## Density, formation energy and mean nearest-neighbour distance for a set of crystals of space group C222

The table below lists the density, formation energy and mean nearest-neighbour distance of 15 crystals of space group C222, all calculated with PBEsol in GPAW.

| crystal | density (g/cm³) | formation energy (eV/atom) | mean nearest-neighbour distance (Å) |
|---|---|---|---|
| Si2CO6 | 2.6 | -2.088 | 1.486 |
| TiSi2O6 | 2.3 | -2.829 | 1.650 |
| ZrGe2SnO8 | 5.4 | -2.078 | 1.931 |
| ZrTi3O8 | 4.2 | -3.191 | 1.941 |
| Fe2TeSe | 6.1 | 0.146 | 2.372 |
| Zn5TeSeS3 | 4.9 | -0.681 | 2.380 |
| Ta2VSi6 | 7.8 | -0.560 | 2.520 |
| HfW2Si6 | 9.3 | -0.440 | 2.550 |
| Nb3Si4As2 | 6.7 | -0.552 | 2.567 |
| Ta3Si4As2 | 9.9 | -0.422 | 2.568 |
| Al8CuPtIr2 | 7.6 | -0.515 | 2.580 |
| Hf3VSi4Ge4 | 8.7 | -0.495 | 2.610 |
| YScTa2Ga4As4 | 8.6 | -0.447 | 2.689 |
| NiAgSn8 | 7.9 | -0.092 | 2.708 |
| La2Mg5Cd3 | 4.8 | -0.093 | 2.943 |

The mean nearest-neighbour distance is largest for La2Mg5Cd3, at 2.943 Å, and smallest for Si2CO6, at 1.486 Å. There is a general tendency in the table for the mean nearest-neighbour distance to increase as the formation energy increases. Not every pair follows the trend. Compare Fe2TeSe and Al8CuPtIr2: the formation energy is 0.146 eV/atom for Fe2TeSe and -0.515 eV/atom for Al8CuPtIr2, while the mean nearest-neighbour distance is 2.372 Å and 2.580 Å, so here the mean nearest-neighbour distance is smaller for the crystal whose formation energy is higher.